**Point defects in crystals that contain barium: calculated maximum atomic spin moment and outward shift of the neighbours**

For 8 point defects in crystals that contain barium, the maximum atomic spin moment and outward shift of the neighbours were calculated with PBE using the unnamed code, and the values are given below.

```
crystal,crystal structure,defect,max. spin moment of an atom (μB),mean outward shift of neighbours (Å)
Ba2NaCu2AgO4,P-1,"Ag-on-Ba antisite, cell of 30 atoms",0.155,0.13
Ba2YInTe5,Cmc2_1,"Te-on-In antisite, cell of 36 atoms",0.270,0.13
BaSrIn2O5,Cc,"In vacancy (6-fold site), cell of 35 atoms",0.357,0.21
Ba4Ti2PtO10,Cmce,"Ti vacancy, cell of 33 atoms",0.616,0.20
Ba2NaOsO6,Fm-3m,"O vacancy, cell of 29 atoms",0.642,0.17
Ba2CaMoO6,I4/m,"Mo vacancy, cell of 39 atoms",0.888,0.06
Ba2MnO3,C2/c,"Mn vacancy, cell of 23 atoms",3.486,0.30
BaEuSi4,P-3m1,"Ba vacancy, cell of 23 atoms",6.671,-0.05
```

The smallest maximum atomic spin moment was calculated for the Ag-on-Ba antisite in Ba2NaCu2AgO4 and the largest for the Ba vacancy in BaEuSi4, with values of 0.155 μB and 6.671 μB respectively. No consistent trend of the maximum atomic spin moment with the outward shift of the neighbours could be identified in the table.